### Films with (001) faces: calculated minimum direct gap and electron affinity

Calculated values of the minimum direct gap and electron affinity for 10 films with (001) faces are summarized below. The calculations used HSE06 as implemented in VASP 6.6.1. Prior to these calculations, the structures were relaxed with r2SCAN.

| crystal | crystal structure | film | minimum direct gap (eV) | electron affinity (eV) |
|---|---|---|---|---|
| ThGeO4(001) | I4_1/a | 8.6 Å | 5.559 | 2.293 |
| MgH2(001) | rutile | 13.5 Å | 4.912 | 1.664 |
| NaI(001) | rock salt | 12.8 Å | 4.779 | 1.915 |
| ZrTiO4(001) | C2/m | 7.2 Å | 4.648 | 2.727 |
| NaIO4(001) | I4_1/a | 8.8 Å | 4.165 | 5.453 |
| YWN3(001) | C2/c | 5.8 Å | 2.760 | 3.175 |
| PbO2(001) | rutile | 3.4 Å | 2.547 | 6.548 |
| PbSe(001) | rock salt | 15.6 Å | 1.249 | 3.611 |
| GaAs(001) | Pa-3 | 10.4 Å | 1.227 | 3.913 |
| SnSe(001) | rock salt | 15.0 Å | 0.369 | 3.746 |

- In general, the electron affinity is smaller where the minimum direct gap is larger, with some exceptions.
- NaIO4(001) runs against this trend. Its minimum direct gap is larger than that of PbSe(001) (4.165 eV against 1.249 eV), yet its electron affinity is larger (5.453 eV against 3.611 eV).
- Of all entries, PbO2(001) shows the largest electron affinity and MgH2(001) the smallest, at 6.548 eV and 1.664 eV respectively.